Results for films with (001) faces: work function and density of states near the Fermi level

Each of the 10 films with (001) faces in the table was calculated with PBE in VASP, and the rows give the resulting work function and density of states near the Fermi level. Lattice and atomic positions were taken from an earlier relaxation carried out with PBEsol.

| crystal | crystal structure | film | work function (eV) | DOS within 0.2 eV of the Fermi level (states/eV per atom) |
|---|---|---|---|---|
| CuSe2(001) | Pa-3 | 6.0 Å | 5.18 | 0.841 |
| FeCo(001) | – | 8 Å, Fe at the surface | 4.87 | 0.809 |
| Mn2AlGaGe2(001) | – | 12 Å, Ga at the surface | 4.74 | 0.479 |
| Co(001) | fcc | 5.2 Å | 4.71 | 1.489 |
| CoCuTe4(001) | P2_1/c | 12.7 Å | 4.57 | 0.580 |
| Ti2Zn(001) | I4/mmm | 21.4 Å | 4.04 | 1.191 |
| TiSe(001) | Pnma | 9.3 Å | 3.97 | 1.404 |
| Si3Sn(001) | Pmma | 11.4 Å, H-capped | 3.87 | 0.049 |
| Mo(001) | bcc | 6.3 Å | 3.85 | 1.260 |
| Zr2AlN3(001) | I4/mmm | 20.0 Å | 2.42 | 0.296 |

No crystal here exceeds CuSe2(001) in work function, which reaches 5.18 eV, and none falls below Zr2AlN3(001), which comes to 2.42 eV. The density of states near the Fermi level and the work function show no clear relation in this table. If only the 3 crystals that contain cobalt are taken, the mean work function is 4.72 eV. For the crystals that remain it is 4.01 eV.